### Calculated volume per atom, bulk modulus and Poisson's ratio for crystals of space group Pm-3m that contain bromine

The table covers 14 crystals of space group Pm-3m that contain bromine. Its columns give the volume per atom, bulk modulus and Poisson's ratio, computed with PBEsol in VASP.

```
crystal,volume per atom (Å³),bulk modulus (GPa),Poisson's ratio
Ag4Br3Cl,22.201,53.4,0.41
Cu3AgBr4,19.607,62.1,0.40
KAg3Br4,25.130,38.6,0.37
Rb3AgBr4,35.380,18.2,0.31
Rb4I3Br,46.754,11.5,0.29
Rb4IBr3,42.538,13.0,0.29
Rb3NaBr4,37.428,15.1,0.29
RbK3Br4,36.596,15.0,0.28
K4BrCl3,31.763,17.6,0.27
K4Br3F,32.354,16.9,0.27
KLi3Br4,25.015,22.7,0.26
Rb3BrO,32.401,18.8,0.25
NaLi3Br4,21.599,26.7,0.24
Li4I3Br,24.397,23.6,0.23
```

Crystals with a larger volume per atom tend to have a lower bulk modulus. The rule is not strict. Compare KAg3Br4 and Li4I3Br. KAg3Br4 has the larger volume per atom, 25.130 Å³ against 24.397 Å³. But its bulk modulus, 38.6 GPa, is higher than the 23.6 GPa of Li4I3Br. Split the table in two. The 4 crystals that contain silver have a mean bulk modulus of 43.1 GPa. The others have a mean of 18.1 GPa. The bulk modulus ranges from 11.5 GPa for Rb4I3Br to 62.1 GPa for Cu3AgBr4.